**Crystals that contain vanadium and their mean nearest-neighbour distance and density**

We have now calculated the mean nearest-neighbour distance and density for 11 crystals that contain vanadium, using PBEsol in the unnamed code, and the results are collected in the table.

| crystal | structure | mean nearest-neighbour distance (Å) | density (g/cm³) |
|---|---|---|---|
| V2NiO6 | P-1 | 1.7266 | 4.5 |
| V2BiSbO8 | P422 | 1.8484 | 6.4 |
| NbV3N4 | P4/mmm | 2.0177 | 6.9 |
| VAlAsN | P3m1 | 2.0452 | 4.4 |
| ZrTi2VN2 | Amm2 | 2.0509 | 5.9 |
| HfV3N4 | I4/mmm | 2.0685 | 8.6 |
| VMo7C4 | P3m1 | 2.0716 | 8.8 |
| Hf3V5N8 | Pmm2 | 2.0797 | 9.9 |
| Nb2VN3 | C2/m | 2.1050 | 7.8 |
| V2Fe2BiAs | P-4m2 | 2.4289 | 9.1 |
| TaVGe | P4/nmm | 2.5637 | 11.3 |

Where the density is higher, the mean nearest-neighbour distance is usually larger too. Compare V2BiSbO8 with VAlAsN. The density is higher for V2BiSbO8 (6.4 g/cm³ against 4.4 g/cm³), but the mean nearest-neighbour distance of V2BiSbO8 is smaller (1.8484 Å against 2.0452 Å). Likewise, NbV3N4 has a higher density than ZrTi2VN2 (6.9 g/cm³ and 5.9 g/cm³), while its mean nearest-neighbour distance is smaller, with 2.0177 Å for NbV3N4 and 2.0509 Å for ZrTi2VN2. At the top end of the mean nearest-neighbour distance column is TaVGe (2.5637 Å), and at the bottom end is V2NiO6 (1.7266 Å).

As a caveat, this kind of calculation does not show which of these crystals can be made, and some exist only on paper.